## Effective electron mass, band gap and effective hole mass of crystals that contain sulfur

For 15 crystals that contain sulfur, the table gives the effective electron mass, band gap and effective hole mass as calculated with PBE+D3 using CP2K 2026.2. Structural relaxation preceded these calculations and used PBEsol.

\begin{tabular}{lrrrr}
\hline
crystal & structure & electron mass (mₑ) & band gap (eV) & hole mass (mₑ) \\
\hline
RbLiS2 & P3m1 & 0.7 & 1.39 & 1.434 \\
KLiS2 & P3m1 & 0.6 & 1.38 & 1.161 \\
Si2SeS3 & C2 & 0.5 & 2.71 & 1.111 \\
Si2Se3S & C2 & 0.5 & 2.30 & 0.893 \\
MgZn4CdS6 & C2 & 0.2 & 2.10 & 0.409 \\
Mg3Zn5Se4S4 & Pm & 0.2 & 1.88 & 0.396 \\
AlGaIn2S6 & R3 & 0.1 & 0.94 & 0.647 \\
Zn4Cd8Te4SeS7 & P1 & 0.1 & 0.77 & 0.289 \\
Cd5SeS4 & R3m & 0.1 & 0.76 & 0.322 \\
Zn2Cd4Se3S3 & P3m1 & 0.1 & 0.75 & 0.301 \\
Zn4Cd8Te4Se3S5 & P1 & 0.1 & 0.73 & 0.264 \\
AlGaIn2S6 & P-6m2 & 0.1 & 0.38 & 0.822 \\
Cd4HgS5 & P6\_3mc & 0.1 & 0.67 & 0.374 \\
Zn4Cd8Te4Se5S3 & P1 & 0.1 & 0.72 & 0.239 \\
Ga2S3 & R-3c & 0.1 & 0.57 & 0.562 \\
\hline
\end{tabular}

In most cases, a crystal with a larger band gap also has a larger effective electron mass. MgZn4CdS6 runs against this: its band gap is larger than that of KLiS2 (2.10 eV against 1.38 eV), yet its effective electron mass is smaller (0.2 mₑ against 0.6 mₑ). Averaged over the 3 crystals that contain gallium, the band gap is 0.63 eV, against 1.35 eV for the rest. The largest band gap is found for Si2SeS3 and the smallest for AlGaIn2S6 (P-6m2), with 2.71 eV and 0.38 eV.

The band gaps from PBE+D3 are usually smaller than those found by measurement.